Grüneisen parameter, longitudinal speed of sound and elastic constant C12 for a set of crystals that contain strontium

The table lists the Grüneisen parameter, longitudinal speed of sound and elastic constant C12 of 15 crystals that contain strontium. All values were calculated with PBEsol in VASP.

| crystal | structure | Grüneisen parameter at 300 K | longitudinal speed of sound (km/s) | C12 (GPa) |
|---|---|---|---|---|
| SrPd2 | cubic Laves | 1.8 | 4.17 | 77 |
| SrMg2 | P6_3/mmc | 1.3 | 4.52 | 16 |
| SrCu2O2 | I4_1/amd | 1.2 | 4.63 | 39 |
| Sr2NCl | R-3m | 1.5 | 4.81 | 32 |
| SrH2 | fluorite | 1.0 | 4.86 | 21 |
| SrAg2Si2 | I4/mmm | 1.9 | 4.91 | 34 |
| SrP | P-62m | 1.2 | 4.92 | 35 |
| SrPd2Si2 | I4/mmm | 1.9 | 5.04 | 59 |
| SrAlGeH | P3m1 | 1.2 | 5.11 | 38 |
| SrF2 | fluorite | 1.7 | 5.24 | 48 |
| SrCuP | P6_3/mmc | 1.5 | 5.28 | 37 |
| SrCa2SbN | P4/mmm | 1.4 | 5.38 | 33 |
| SrAl4 | I4/mmm | 1.5 | 5.45 | 49 |
| SrAl2 | cubic Laves | 1.6 | 5.55 | 27 |
| SrSi2 | I4_1/amd | 1.4 | 5.63 | 42 |

For longitudinal speed of sound, SrSi2 stands at the top with 5.63 km/s. SrPd2 stands at the bottom with 4.17 km/s. Elastic constant C12 and longitudinal speed of sound vary without a clear pattern across the table. The 3 crystals that contain aluminium have a mean longitudinal speed of sound of 5.37 km/s. The others have a mean of 4.95 km/s.